The band gaps of crystals that contain potassium

The entries of the following table give the band gaps of 9 crystals that contain potassium, as computed with PW91 in SIESTA 5.4.2. Structural relaxation had been carried out with PBE before the properties were calculated. The mean atomic mass listed in the table is obtained from the formula, not from the calculations. Band gaps obtained with PW91 generally fall below the measured values. Whether all of these crystals can be made is not something calculations of this kind can show, and some exist only on paper.

<table>
<tr><th>crystal</th><th>structure</th><th>mean atomic mass (u)</th><th>band gap (eV)</th></tr>
<tr><td>CsKTe3</td><td>Cmc2_1</td><td>111.0</td><td>0.42</td></tr>
<tr><td>KLuTeSe</td><td>Pmm2</td><td>105.2</td><td>1.84</td></tr>
<tr><td>KLaSn2O6</td><td>Amm2</td><td>51.1</td><td>0.90</td></tr>
<tr><td>K2BaSi4</td><td>Ima2</td><td>46.8</td><td>1.17</td></tr>
<tr><td>K2NaWF6</td><td>Fm-3m</td><td>39.9</td><td>0.00</td></tr>
<tr><td>Rb2KCrF6</td><td>Fm-3m</td><td>37.6</td><td>2.47</td></tr>
<tr><td>K2NaMoF6</td><td>Fm-3m</td><td>31.1</td><td>2.16</td></tr>
<tr><td>K2NaCrF6</td><td>Fm-3m</td><td>26.7</td><td>2.34</td></tr>
<tr><td>KAlF4</td><td>I-4m2</td><td>23.7</td><td>6.40</td></tr>
</table>

Sorting the crystals by band gap reveals a general tendency for the mean atomic mass to be lower where the band gap is larger. The trend does not hold for every pair. For KLuTeSe the band gap is 1.84 eV, larger than the 0.00 eV of K2NaWF6, but the mean atomic mass of KLuTeSe is 105.2 u, which is higher than the 39.9 u found for K2NaWF6.